Table of formation energy, band gap and effective electron mass for crystals of space group Cmmm

For 14 crystals of space group Cmmm, the formation energy, band gap and effective electron mass were calculated with LDA, using GPAW. The table collects the results. The column of mean atomic masses is derived from the formulas rather than computed.

```
crystal    formation energy (eV/atom)  band gap (eV)  mean atomic mass (u)  electron mass (mₑ)
HfSiO4                          -3.28            1.7                 45.10               0.539
ZnHgF4                          -2.00            1.2                 56.99               0.384
TiSiO4                          -3.17            1.1                 23.32               0.821
LiAlBr4                         -1.52            2.3                 58.92               0.310
LiInBr4                         -1.33            1.5                 73.56               0.266
TiGeO4                          -2.71            1.2                 30.75               0.561
BaZr2PbO6                       -3.23            3.1                 62.30               0.571
HfGeO4                          -2.86            1.6                 52.52               0.352
LiGaBr4                         -1.27            1.0                 66.05               0.246
Mg6ZnCdO8                       -2.61            2.0                 28.23               0.328
SiGeO4                          -2.53            3.2                 27.45               0.363
HfSnO4                          -2.93            2.5                 60.20               0.359
ZrGeO4                          -2.84            1.4                 37.98               0.378
Mg6ZnCdS8                       -1.35            0.8                 36.26               0.306
```

Of all entries, TiSiO4 shows the largest effective electron mass and LiGaBr4 the smallest effective electron mass. Crystals with a higher formation energy mostly have a smaller effective electron mass. Compare ZnHgF4 with HfGeO4: a higher formation energy for ZnHgF4 (-2.00 eV/atom against -2.86 eV/atom) comes with a larger effective electron mass (0.384 mₑ against 0.352 mₑ). TiGeO4 and HfSnO4 also break the trend. The formation energy of TiGeO4 is higher (-2.71 eV/atom vs. -2.93 eV/atom), but its effective electron mass is larger (0.561 mₑ vs. 0.359 mₑ). In the series HfSiO4 0.539 mₑ, HfGeO4 0.352 mₑ, HfSnO4 0.359 mₑ, only one element changes, moving down its group, yet the effective electron mass goes up at some steps and down at others. For the effective electron mass, the mean is 0.574 mₑ over the 3 crystals that contain silicon and 0.369 mₑ over all others. For TiSiO4 and BaZr2PbO6, the formation energies almost match at -3.17 eV/atom and -3.23 eV/atom, yet the effective electron masses are clearly apart, 0.821 mₑ against 0.571 mₑ.